### The outward shift of the neighbours, defect formation energy and maximum shift of a host atom of point defects in crystals that contain scandium

For 9 point defects in crystals that contain scandium we tabulate the outward shift of the neighbours, defect formation energy and maximum shift of a host atom. These are computed results, obtained with PET-OMat-S using UPET 0.3.1.

| crystal | crystal structure | defect | mean outward shift of neighbours (Å) | defect formation energy (eV) | max. shift of a host atom (Å) |
|---|---|---|---|---|---|
| YScN2 | P4/mmm | Sc-on-Y antisite, cell of 32 atoms | -0.058 | -0.463 | 0.06 |
| ScZnInO4 | R3m | In-on-Zn antisite, cell of 49 atoms | 0.065 | 0.020 | 0.15 |
| LiSc2Co | Heusler | Li-on-Sc antisite, cell of 32 atoms | -0.019 | 0.964 | 0.13 |
| ScAlInAs3 | P3m1 | Al-on-As antisite (next to 3 In and 3 Sc), cell of 24 atoms | 0.095 | 1.885 | 0.11 |
| ScAlGaN3 | P3m1 | Ga-on-Al antisite, cell of 24 atoms | 0.038 | 2.341 | 0.04 |
| ScNbSi2O8 | I-4m2 | Nb-on-Si antisite (site 2 of 2), cell of 36 atoms | 0.188 | 2.721 | 0.20 |
| Sc2Ni2BiSb | R3m | Ni-on-Sc antisite (10-fold site), cell of 24 atoms | -0.005 | 3.046 | 0.12 |
| Sc3GeN2 | P6_3/mmc | Sc vacancy (6-fold site), cell of 35 atoms | 0.158 | 4.463 | 0.16 |
| MgSc2S4 | spinel | Sc vacancy, cell of 27 atoms | 0.254 | 7.468 | 0.88 |

There is a tendency, rather than a strict rule, for a larger outward shift of the neighbours to accompany a larger maximum shift of a host atom. Compare the Al-on-As antisite in ScAlInAs3 with the Li-on-Sc antisite in LiSc2Co. The outward shift of the neighbours is 0.095 Å for the Al-on-As antisite in ScAlInAs3 and -0.019 Å for the Li-on-Sc antisite in LiSc2Co, so the Al-on-As antisite in ScAlInAs3 has the larger outward shift of the neighbours, but its maximum shift of a host atom is smaller: 0.11 Å against 0.13 Å. The largest maximum shift of a host atom in the table belongs to the Sc vacancy in MgSc2S4, at 0.88 Å, and the smallest to the Ga-on-Al antisite in ScAlGaN3, at 0.04 Å. All defects considered here are neutral. Their energies are given for atoms exchanged with the pure elements.